### Crystals of space group Pm: lattice parameter b and mean nearest-neighbour distance

We calculated the lattice parameter b and mean nearest-neighbour distance of 14 crystals of space group Pm. The method was PBE+D3(BJ), and the program was VASP.

| crystal | b (Å) | mean nearest-neighbour distance (Å) |
|---|---|---|
| ScBi2SbTe4Se2 | 4.183 | 2.89 |
| HfPtTe2S2 | 3.764 | 2.53 |
| ZrTiTeSe3 | 3.624 | 2.62 |
| W3MoTe8 | 3.485 | 2.74 |
| ReW2MoTe8 | 3.450 | 2.72 |
| ZrHfTaNbS8 | 3.447 | 2.48 |
| NbW3Te6Se2 | 3.427 | 2.66 |
| VW3Te6Se2 | 3.412 | 2.63 |
| TaW3Te3Se5 | 3.397 | 2.59 |
| ReTeSe | 3.316 | 2.58 |
| Mo2TeSeS2 | 3.262 | 2.47 |
| W3MoTe2S6 | 3.239 | 2.45 |
| Ti2W2SeS7 | 3.215 | 2.41 |
| Re3MoSe3S5 | 3.102 | 2.42 |

There is a tendency for mean nearest-neighbour distance and lattice parameter b to move in the same direction. Crystals with a larger mean nearest-neighbour distance mostly show a larger lattice parameter b. NbW3Te6Se2 and HfPtTe2S2 run against this trend. NbW3Te6Se2 has the larger mean nearest-neighbour distance (2.66 Å against 2.53 Å). Yet its lattice parameter b is smaller, at 3.427 Å against 3.764 Å. The tendency also fails for TaW3Te3Se5 compared with ZrHfTaNbS8. The mean nearest-neighbour distance is 2.59 Å for TaW3Te3Se5 and 2.48 Å for ZrHfTaNbS8, so TaW3Te3Se5 has the larger mean nearest-neighbour distance. The lattice parameter b is 3.397 Å for TaW3Te3Se5 and 3.447 Å for ZrHfTaNbS8, so that of TaW3Te3Se5 is smaller.